The 12 crystals that contain magnesium in the table were treated with PBE+D3(BJ) in GPAW 26.7.0, and their band gaps are given as calculated. All structures were first relaxed with PBEsol and then used for these calculations. The mean atomic mass is independent of the calculations, being determined by the formula.

```
crystal	band gap (eV)	mean atomic mass (u)
Mg2Au3 (P-3m1)	0.000	127.90
Mg2Sn (antifluorite)	0.000	55.77
MgZn2CdO4 (Amm2)	0.758	41.43
NaMgP (P6_3mc)	0.872	26.09
MgZnCd2Se4 (Amm2)	1.092	78.80
Mg2Zn3O5 (Cm)	1.608	32.47
MgAlGa3CdO8 (R3m)	2.601	35.78
Mg6TeSeS4 (P3)	2.635	40.05
MgGeO3 (R-3c)	2.639	28.99
MgZnGe2O6 (R3)	3.023	33.09
MgAl3GaCdO8 (R3m)	3.197	29.67
MgAl2O4 (R3m)	4.624	20.32
```

The band gap broadly decreases as the mean atomic mass increases across the table. Compared with NaMgP, Mg6TeSeS4 has a higher mean atomic mass (40.05 u against 26.09 u) but a larger band gap (2.635 eV against 0.872 eV), contrary to the trend. The 3 crystals that contain aluminium have a mean band gap of 3.474 eV, the others one of 1.403 eV.

Band gaps calculated with PBE+D3(BJ) are usually smaller than measured ones.